For 7 crystals of space group C2/m that contain molybdenum, the densities of states near the Fermi level were calculated in VASP with PBEsol. The results are tabulated here. Before these calculations, each structure was relaxed with PBE. The column of mean atomic mass comes from the chemical formula alone.

```
crystal     mean atomic mass (u)  DOS within 0.2 eV of the Fermi level (states/eV per atom)
W2Mo                       154.5                                                       0.51
HfTa2Mo2C5                  79.2                                                       0.30
ZrHf2MoC4                   74.0                                                       0.36
WMoSi4                      65.4                                                       0.09
VNi4Mo                      63.6                                                       0.79
CoMo2S4                     54.2                                                       0.54
MoP2                        52.6                                                       0.24
```

No clear relation between the mean atomic mass and the density of states near the Fermi level is seen in this table. The highest density of states near the Fermi level belongs to VNi4Mo, at 0.79 states/eV per atom. The lowest density of states near the Fermi level belongs to WMoSi4, at 0.09 states/eV per atom.